### Table of band gap and net spin moment per atom for crystals of space group R-3m

So far I have finished 10 crystals of space group R-3m. The table shows their band gap and net spin moment per atom, all calculated with HSE06 in the unnamed plane-wave code. The starting point was a set of structures relaxed earlier with PBEsol.

| crystal | band gap (eV) | net moment per atom (μB) |
|---|---|---|
| MnO | 3.07 | 0.000 |
| K4MoPbCl12 | 0.00 | 0.111 |
| Cs4MoPbCl12 | 0.00 | 0.111 |
| Rb4MoPbCl12 | 0.00 | 0.111 |
| TaCrN2 | 0.00 | 0.505 |
| CrWN2 | 0.00 | 0.739 |
| NaCrS2 | 2.46 | 0.750 |
| KCrS2 | 2.61 | 0.750 |
| Ni | 0.00 | 0.817 |
| LiGdSe2 | 1.80 | 1.750 |

Knowing the band gap of a crystal here tells me little about its net spin moment per atom. LiGdSe2 comes out with the largest net spin moment per atom in the table, 1.750 μB, while the smallest net spin moment per atom, 0.000 μB, belongs to MnO. Averaged over the 3 crystals that contain lead, the net spin moment per atom is 0.111 μB. For the rest it is 0.759 μB.